For 9 crystals of space group P2_1/m that contain tellurium, the mean nearest-neighbour distance, lattice parameter b and lattice parameter c were calculated with rVV10 using the unnamed plane-wave code, and the results are given below.

\begin{tabular}{lrrr}
\hline
crystal & mean nearest-neighbour distance (Å) & b (Å) & c (Å) \\
\hline
ThTe3 & 3.0306 & 4.4504 & 10.5105 \\
ZrMoTe4 & 2.8447 & 3.7462 & 14.0977 \\
NbMoTe4 & 2.8066 & 3.5794 & 13.6727 \\
WMoTe4 & 2.7857 & 3.5619 & 14.1949 \\
Ge2TeS & 2.5850 & 4.0314 & 11.6659 \\
WSnTeS3 & 2.5373 & 3.3571 & 12.6189 \\
WMoTeS3 & 2.4877 & 3.3041 & 13.2456 \\
ReWTeS3 & 2.4737 & 3.2500 & 13.2072 \\
MoTeO6 & 1.8457 & 3.8097 & 13.9322 \\
\hline
\end{tabular}

At 14.1949 Å, the lattice parameter c of WMoTe4 is the largest in the table. The smallest is that of ThTe3, at 10.5105 Å. The lattice parameter c and the lattice parameter b show no clear relation in this table. The mean lattice parameter c is 13.8286 Å for the 5 crystals that contain molybdenum and 12.0006 Å for the others.